### Point defects in crystals that contain cobalt: change in volume per atom and distance to the site's neighbours

The table below lists the change in volume per atom and distance to the site's neighbours of 15 point defects in crystals that contain cobalt. I calculated all values with MACE-MPA-0 in MACE 0.3.16.

\begin{tabular}{lrrrr}
\hline
crystal & crystal structure & defect & change in volume (\%) & mean distance to neighbours (Å) \\
\hline
LiCo2O4 & P2/m & 25\% Fe & 2.73 & 1.9432 \\
CoNi3O4 & Cmmm & Ga-doped, cell of 32 atoms & -0.16 & 2.0517 \\
CoB & Pnma & 25\% Fe & -0.14 & 2.1143 \\
Co3Ni2Si10 & C2/m & 3.33\% Al & 0.37 & 2.4076 \\
AlCo & CsCl type & Ga-doped, cell of 32 atoms & 0.20 & 2.4694 \\
CoSe2 & Pa-3 & 12.5\% Te & 3.14 & 2.5253 \\
ZrCoSb & half-Heusler & Te-doped, cell of 24 atoms & -0.38 & 2.6211 \\
Co4PdPt3 & Pmmm & 16.7\% Al & -1.08 & 2.6362 \\
Hf2CoAuSn2 & R3m & Ni-doped, cell of 24 atoms & 0.00 & 2.6555 \\
HfTiCo2Sb2 & R3m & 25\% Sc & 1.42 & 2.6633 \\
Al2CoCu & P4/mmm & 25\% Mn & 0.39 & 2.6917 \\
CoPt & R-3m & 25\% Zn & 1.99 & 2.7048 \\
CoNi3PdPt3 & P-4m2 & 8.33\% Cu & -0.88 & 2.7070 \\
CoBi3 & Pnma & 8.33\% In & -0.62 & 2.7302 \\
CoSn2 & I4/mcm & Bi-doped, cell of 24 atoms & 1.30 & 3.2090 \\
\hline
\end{tabular}

The change in volume per atom ranges from −1.08 % for Co4PdPt3 with 16.7% Al up to 3.14 % for CoSe2 with 12.5% Te. I find no clear connection between change in volume per atom and distance to the site's neighbours among these crystals.